The following table reports calculated elastic constant C44, elastic constant C12 and transverse speed of sound for 8 crystals that contain sulfur, obtained with PET-OMat-S in UPET 0.3.1.

```
crystal	C44 (GPa)	C12 (GPa)	transverse speed of sound (km/s)
Na8SeS3 (Pm-3m)	13.83	12.60	2.644
GeSn4Te4S (R3m)	11.97	21.64	1.408
TaNbS8 (P422)	41.70	25.66	3.307
Be2Cd3TeS4 (I-4m2)	13.74	38.39	1.941
Zn4TeSe2S (P3m1)	20.91	38.97	2.262
MgCd5SeS5 (P31m)	15.46	43.11	1.991
MgZn2Se2S (P-3m1)	34.08	43.13	2.614
CdCuS2 (P3m1)	10.77	52.46	1.760
```

For the majority of entries, a crystal whose elastic constant C44 is higher than that of another also has a higher transverse speed of sound. For Zn4TeSe2S and Na8SeS3 the trend is reversed: Zn4TeSe2S has the higher elastic constant C44 of the two (20.91 GPa against 13.83 GPa), while its transverse speed of sound is lower (2.262 km/s against 2.644 km/s). The elastic constant C44 ranges from 10.77 GPa for CdCuS2 to 41.70 GPa for TaNbS8. The mean elastic constant C44 is 13.32 GPa among the 3 crystals that contain cadmium and 24.50 GPa among the remaining ones.